**Band gap and volume per atom of crystals of space group R-3m**

The table lists band gap and volume per atom for 16 crystals of space group R-3m. We compute every value with WC, running GPAW 26.7.0.

| crystal | band gap (eV) | volume per atom (Å³) |
|---|---|---|
| Ta2WB6 | 0.0 | 9.0 |
| YHg | 0.0 | 26.9 |
| CoAgO2 | 0.0 | 10.5 |
| Ga2TeS | 0.0 | 20.9 |
| AlSi2 | 0.0 | 17.4 |
| GaHgSe2 | 0.0 | 21.4 |
| YAlN2 | 0.6 | 11.3 |
| CdPbS2 | 0.7 | 22.5 |
| ScAlN2 | 0.7 | 9.8 |
| BaSnTe2 | 1.2 | 36.6 |
| RbBiS2 | 1.3 | 28.0 |
| AgHF2 | 1.5 | 13.9 |
| ScInN2 | 1.8 | 11.8 |
| LuAgS2 | 1.9 | 19.8 |
| GaAlN2 | 2.2 | 9.0 |
| RbLaS2 | 2.5 | 29.7 |

Sorting by band gap doesn't sort the crystals by volume per atom in any clear way. Among these crystals, 4 contain nitrogen. Their volume per atom averages 10.5 Å³, compared with 21.4 Å³ for the others.

WC tends to give band gaps that are smaller than measured.